A look at the formation energy, effective electron mass and band gap of crystals of space group Cm

Using GPAW 26.7.0 and r2SCAN, I worked out the formation energy, effective electron mass and band gap of 17 crystals of space group Cm. The results are gathered in the table. The mean atomic mass is not a result of the calculations. I read it off the formula.

```
crystal,mean atomic mass (u),formation energy (eV/atom),electron mass (mₑ),band gap (eV)
Lu2SiGeO7,51.1,-3.11,0.441,4.9
KPTeH2O3,31.0,-1.44,0.685,3.6
BaMgI2F2,75.6,-2.82,0.877,3.0
Mg2ZnCdS4,44.3,-1.28,0.220,2.6
Sc3AlIn2N6,39.6,-1.21,0.525,1.8
MgZnCd2Se4,78.8,-0.94,0.136,1.6
Al2In3As3P2,68.5,-0.50,0.094,1.3
Zn4Te3S,84.5,-0.63,0.171,1.1
ZrSnPb2Se6,109.8,-0.72,0.611,1.0
InB5N6,21.1,-0.80,0.638,0.9
Cd7Te5SeS,109.7,-0.61,0.094,0.9
Zn2CdHgTe4,119.3,-0.46,0.076,0.9
AlGa5In2As8,75.3,-0.45,0.053,0.8
ZnCdHgTe3,126.9,-0.45,0.062,0.7
ZnCdHgSe3,102.5,-0.62,0.062,0.6
AlIn6As6P,85.5,-0.43,0.036,0.5
AlIn5As6,87.6,-0.43,0.031,0.4
```

I see a general tendency for the formation energy to be lower when the effective electron mass is larger. It is a tendency, not a law. ZrSnPb2Se6 and Mg2ZnCdS4 break the pattern. With 0.611 mₑ, ZrSnPb2Se6 has the larger effective electron mass (against 0.220 mₑ for Mg2ZnCdS4), while its formation energy of -0.72 eV/atom is higher than the -1.28 eV/atom of Mg2ZnCdS4. If I separate the 4 crystals that contain arsenic from the others, their mean effective electron mass comes to 0.053 mₑ, compared with 0.354 mₑ.